**Crystals that contain oxygen: effective electron mass and minimum direct gap**

Calculations with optB88-vdW, run in SIESTA 5.4.2, supplied the effective electron mass and minimum direct gap of the 10 crystals that contain oxygen collected in the table below. Before these calculations, the crystal structures had been relaxed with a different method, PBEsol. The mean atomic mass shown alongside follows from the formula alone and is not a calculated result.

```
crystal             mean atomic mass (u)  electron mass (mₑ)  minimum direct gap (eV)
Ba2In2O5 (Ima2)                     64.9                0.25                      1.0
Sr2In2O5 (Ima2)                     53.9                0.30                      1.1
Ba2MgHgO4 (P4/mmm)                  70.4                0.70                      1.4
ScPb2SbO6 (P4/mmm)                  67.7                0.33                      2.2
Ba2ZrPbO6 (Fm-3m)                   66.9                0.37                      2.3
CaTi3Pb2O9 (P4mm)                   49.5                0.74                      2.7
ScTaPb2O6 (Pmm2)                    73.6                0.33                      2.8
K2PNO6 (Pm)                         21.9                1.71                      3.1
ScInO3 (R32)                        41.6                0.36                      3.2
K2BiPCO7 (P2_1/m)                   36.8                1.06                      4.0
```

There is a general trend linking the two properties. Crystals whose minimum direct gap is larger mostly have an effective electron mass that is larger too. The trend does not always hold. ScTaPb2O6 has a larger minimum direct gap than Ba2MgHgO4 (2.8 eV against 1.4 eV), yet its effective electron mass is smaller: 0.33 mₑ compared with 0.70 mₑ.

Averaged over the 3 crystals that contain barium, the minimum direct gap comes to 1.6 eV. The remaining crystals average 2.7 eV. Ba2In2O5 has the smallest minimum direct gap in the table (1.0 eV), and K2BiPCO7 the largest (4.0 eV).